What follows is a table of 17 point defects in crystals that contain silicon together with their density of states near the Fermi level and defect formation energy, each value calculated with PBE in VASP.

```
crystal     crystal structure                                             defect  DOS within 0.4 eV of the Fermi level (states/eV per atom)  defect formation energy (eV)
LaNiSi                 I4_1md                       Ni vacancy, cell of 29 atoms                                                      0.806                           1.4
Ti2SiGe                  Pmmm         Ti vacancy (site 2 of 2), cell of 31 atoms                                                      0.696                           1.6
Ti3IrSi4               Pmc2_1         Si vacancy (site 1 of 4), cell of 31 atoms                                                      0.595                           1.2
LiYAlSi2                 Imm2                       Li vacancy, cell of 34 atoms                                                      0.485                           1.6
ZrTiSi2                Pmc2_1                       Zr vacancy, cell of 31 atoms                                                      0.483                           3.5
Ti3MoSi8                 Imm2  Mo-on-Ti antisite (site 2 of 2), cell of 36 atoms                                                      0.440                           1.4
Pt4SiGe                  Cmmm                Pt-on-Si antisite, cell of 24 atoms                                                      0.397                           3.1
Ti2CoNiSi8               Cmmm                  Ni interstitial, cell of 25 atoms                                                      0.366                          -0.4
TaSiC2                 P6_3mc                Ta-on-Si antisite, cell of 32 atoms                                                      0.336                           0.2
NbSiC2                    R3m                       Si vacancy, cell of 27 atoms                                                      0.295                           3.3
Ni3IrSi4                   Pm                  Ir interstitial, cell of 33 atoms                                                      0.292                           2.1
Co2Ni3Si10               R-3m                  Si interstitial, cell of 46 atoms                                                      0.239                           3.7
Si3P4                   I-43d                 P-on-Si antisite, cell of 28 atoms                                                      0.230                           0.6
Si3C                     Fmm2                        C vacancy, cell of 31 atoms                                                      0.138                           0.6
Si4Ge3C                 P-43m                 C-on-Si antisite, cell of 32 atoms                                                      0.124                           2.5
Si7C                     Amm2                 Si-on-C antisite, cell of 32 atoms                                                      0.085                          -2.0
Si2Ge5Sn                 P3m1         Ge vacancy (site 2 of 5), cell of 31 atoms                                                      0.073                           2.3
```

The highest defect formation energy in this set belongs to the Si interstitial in Co2Ni3Si10 (3.7 eV), and the lowest defect formation energy belongs to the Si-on-C antisite in Si7C (-2.0 eV). The density of states near the Fermi level gives little indication of the defect formation energy here, since the two do not follow each other in any clear way. Each defect is neutral, and its energy is for atoms exchanged with the pure elements.